The table below lists 7 sheets that contain titanium with their band gap, ionisation energy and electron affinity. All values were calculated with r2SCAN+rVV10 in VASP. The atomic positions and cell shapes were relaxed with r2SCAN+D3(BJ) first.

| crystal | form | band gap (eV) | ionisation energy (eV) | electron affinity (eV) |
|---|---|---|---|---|
| ZrHf2TiS8 | single layer | 0.96 | 6.6 | 5.62 |
| TiCl3 | single layer | 0.56 | 5.7 | 5.10 |
| TiGeTe6 | 2 layers | 0.50 | 4.9 | 4.42 |
| Zr2HfTiSe8 | 2 layers | 0.37 | 5.8 | 5.41 |
| Zr2TiSe6 | 2 layers | 0.31 | 5.7 | 5.43 |
| HfTiSe2S2 | 3 layers | 0.30 | 5.9 | 5.57 |
| Hf2TiSe6 | 2 layers | 0.29 | 5.7 | 5.40 |

On the whole, a larger electron affinity tends to come with a higher ionisation energy. Zr2TiSe6 and Zr2HfTiSe8 go against this tendency. With an electron affinity of 5.43 eV, Zr2TiSe6 is above Zr2HfTiSe8 (5.41 eV), while the ionisation energy of Zr2TiSe6, 5.7 eV, is lower than that of Zr2HfTiSe8, 5.8 eV. ZrHf2TiS8 has the largest electron affinity of all entries (5.62 eV), while TiGeTe6 has the smallest (4.42 eV).